Calculated values of Young's modulus, volume per atom and formation energy follow for 13 crystals of space group R-3m. Method: PBEsol. Program: SIESTA. Unlike the other columns, mean atomic mass is not a calculated value. It is set by the formula.

| crystal | Young's modulus (GPa) | mean atomic mass (u) | volume per atom (Å³) | formation energy (eV/atom) |
|---|---|---|---|---|
| ZnAu3 | 89.1 | 164 | 16.47 | -0.09 |
| NbPt | 225.5 | 144 | 16.09 | -0.37 |
| RbLuTe2 | 49.0 | 129 | 34.88 | -1.37 |
| Sn2SeS | 83.7 | 87 | 25.49 | -0.52 |
| KNaI2 | 19.6 | 79 | 37.51 | -1.67 |
| CsCrS2 | 91.5 | 62 | 21.89 | -1.11 |
| ZrSn3S8 | 60.8 | 59 | 23.13 | -0.79 |
| RbKSn2O3 | 51.8 | 59 | 22.18 | -1.49 |
| K4SnP2 | 19.6 | 48 | 35.50 | -0.20 |
| Y3Sc2N5 | 324.5 | 43 | 13.10 | -2.18 |
| Mg6AsP3 | 89.1 | 31 | 22.35 | -0.42 |
| MgZnO2 | 222.6 | 30 | 9.58 | -2.21 |
| LiAlO2 | 262.3 | 16 | 8.16 | -2.86 |

The trend is negative. Crystals whose volume per atom is larger usually show a lower Young's modulus. Sn2SeS and RbKSn2O3 go against this. Sn2SeS has the larger volume per atom (25.49 Å³ against 22.18 Å³), yet its Young's modulus is higher: 83.7 GPa against 51.8 GPa.